## Computed Poisson's ratio and elastic constant C44 for a set of crystals of space group P-42m

What follows is a table of Poisson's ratio and elastic constant C44 for 9 crystals of space group P-42m, computed with UPET at the PET-OMat-S level.

```
crystal    Poisson's ratio  C44 (GPa)
Zn3Al5Au4            0.455        5.7
Al5Au4Sn3            0.381       20.7
Cu2AuAsS4            0.373       25.8
Al5In3Au4            0.364       28.8
Ga2NiTe4             0.333       15.1
ScAl2GaN4            0.295      103.3
AlIn7P8              0.272       43.6
Si14SnPb             0.242       58.2
Si14SnC              0.238       69.5
```

A higher Poisson's ratio mostly goes together with a lower elastic constant C44 in this set, with some exceptions. One departure from this trend is Cu2AuAsS4: its Poisson's ratio of 0.373 is higher than that of Ga2NiTe4 (0.333), yet its elastic constant C44, 25.8 GPa, is higher than the 15.1 GPa of Ga2NiTe4. In addition, the data set shows ScAl2GaN4 with a higher Poisson's ratio than Si14SnPb (0.295 and 0.242, respectively), and ScAl2GaN4 still ends up with a higher elastic constant C44, 103.3 GPa as opposed to 58.2 GPa.